### Lattice parameter b, volume per atom and band gap across crystals of space group Immm that contain silicon

This covers 10 crystals of space group Immm that contain silicon. For each one the table gives lattice parameter b, volume per atom and band gap, calculated with PBEsol in CP2K 2026.2.

```
crystal     b (Å)  volume per atom (Å³)  band gap (eV)
HfSiGe2O8  6.2754                  9.99            2.0
SiGe2SnO8  6.3170                 10.05            1.4
CoNi2Si6   5.3629                 12.81            0.0
TiSi2GeO8  6.1685                  9.03            1.5
Zr2HfSiO8  6.6190                 11.42            2.4
Co2NiSi6   5.3452                 12.68            0.0
HfTi2SiO8  6.3569                 10.22            1.8
SiGe3O8    6.2538                  9.27            1.7
HfSiSn2O8  6.5872                 11.38            1.7
Hf2SiSnO8  6.5975                 11.26            1.9
```

The 5 crystals that contain hafnium have a mean band gap of 2.0 eV. The others average 0.9 eV. If you sort by lattice parameter b, the band gap mostly rises along with it. A larger lattice parameter b tends to mean a larger band gap. Compare HfSiSn2O8 with HfSiGe2O8. HfSiSn2O8 has a larger lattice parameter b (6.5872 Å against 6.2754 Å). Its band gap, though, is smaller: 1.7 eV against 2.0 eV.